## Crystals that contain cobalt: maximum atomic spin moment and density of states near the Fermi level

The following values of the maximum atomic spin moment and density of states near the Fermi level refer to 7 crystals that contain cobalt and were obtained from SCAN calculations performed with VASP. Unlike the other columns, the mean atomic mass is obtained from the formula alone and not from the calculations.

| crystal | structure | max. spin moment of an atom (μB) | mean atomic mass (u) | DOS within 0.2 eV of the Fermi level (states/eV per atom) |
|---|---|---|---|---|
| Co3Ir | P-6m2 | 1.9 | 92.3 | 0.878 |
| CoMo | CsCl type | 1.8 | 77.4 | 0.811 |
| CoNiB | Fmmm | 1.4 | 42.8 | 0.524 |
| Fe2CoNi4Pd | Pmmm | 3.2 | 64.0 | 0.409 |
| Fe2CoNi4Pt | Pmmm | 3.2 | 75.1 | 0.385 |
| CoPdB | Fmmm | 1.6 | 58.7 | 0.338 |
| Al2CoNi | Heusler | 1.2 | 42.9 | 0.216 |

For most pairs of crystals in the table, the one with the larger maximum atomic spin moment also has the higher mean atomic mass. Fe2CoNi4Pd and CoMo illustrate that the relation is not strict: Fe2CoNi4Pd has the larger maximum atomic spin moment of the two (3.2 μB against 1.8 μB), yet the lower mean atomic mass (64.0 u against 77.4 u).